Here I have collected bulk modulus, band gap, elastic constant C11 and Poisson's ratio for 16 crystals that contain magnesium. All values were calculated with PBE, using CP2K.

| crystal | structure | bulk modulus (GPa) | band gap (eV) | C11 (GPa) | Poisson's ratio |
|---|---|---|---|---|---|
| MgTiO3 | cubic perovskite | 181 | 1.5 | 332 | 0.29 |
| MgTiO3 | R-3 | 159 | 3.6 | 314 | 0.28 |
| Mg2ZrGeO6 | R3 | 137 | 3.6 | 283 | 0.27 |
| MgSnO3 | R-3 | 132 | 2.3 | 263 | 0.26 |
| MgCdSn2O6 | R3 | 124 | 1.4 | 247 | 0.30 |
| MgGeN2 | R3m | 124 | 0.0 | 228 | 0.28 |
| Mg4SnN4 | P-43m | 99 | 0.3 | 206 | 0.26 |
| MgSnN2 | R3m | 106 | 0.0 | 204 | 0.28 |
| Mg2Si | antifluorite | 55 | 0.3 | 119 | 0.17 |
| MgZr3 | Cu3Au type | 80 | 0.0 | 119 | 0.28 |
| LaYMgOs | F-43m | 74 | 0.0 | 104 | 0.39 |
| MgAu | CsCl type | 82 | 0.0 | 99 | 0.34 |
| MgCuSb | half-Heusler | 62 | 0.0 | 98 | 0.38 |
| Mg7Ta | Fm-3m | 50 | 0.0 | 69 | 0.26 |
| Mg7Nb | Fm-3m | 48 | 0.0 | 66 | 0.25 |
| MgTe2 | Pa-3 | 37 | 1.1 | 61 | 0.25 |

- MgTiO3 (cubic perovskite) has the highest bulk modulus here, at 181 GPa, and MgTe2 the lowest, at 37 GPa.
- In most pairs of crystals, the one with the higher elastic constant C11 also has the higher bulk modulus.
- The tendency does not hold for Mg2Si and MgAu. Although Mg2Si has the higher elastic constant C11, 119 GPa compared with 99 GPa, its bulk modulus of 55 GPa is lower than the 82 GPa of MgAu.
- Taking the 5 crystals that contain oxygen separately, their mean bulk modulus comes to 147 GPa, while the others average 74 GPa.